### Band gaps of crystals that contain sulfur

Calculations with r2SCAN in GPAW 26.7.0 give the band gaps of the 13 crystals that contain sulfur shown in the table. Structural relaxation was carried out separately, with PBEsol, prior to these calculations. The mean atomic mass follows from the formula alone and is not computed. Whether every crystal in the list can be made is not decided by such calculations. Some of them are purely hypothetical.

| crystal | structure | mean atomic mass (u) | band gap (eV) |
|---|---|---|---|
| Re3Bi2S3 | P-62m | 134.10 | 0.00 |
| Zn5SnS6 | P3m1 | 53.16 | 0.48 |
| Zn3Te2S | I-4m2 | 80.57 | 1.62 |
| Zn4TeSe2S | Pmm2 | 72.39 | 1.56 |
| TiTaS4 | Cmmm | 59.51 | 0.00 |
| Zn6SeS5 | P3m1 | 52.63 | 2.25 |
| PdPtSe2S2 | P2_1/c | 87.26 | 0.51 |
| Cu2TeS | Cm | 71.69 | 0.00 |
| Nb2S5 | C2/m | 49.44 | 0.00 |
| Sc2ZrAs2SeS | Pmm2 | 63.14 | 0.00 |
| FeS2 | Pa-3 | 39.99 | 0.59 |
| TaCu3Se2S2 | Cmm2 | 74.21 | 1.85 |
| FeCo8S8 | Fm-3m | 46.11 | 0.00 |

Plotting the mean atomic mass against the band gap for these entries gives no recognizable trend. Split the table into the 4 crystals that contain zinc and the rest. The mean band gap is 1.48 eV for the first group and 0.33 eV for the second.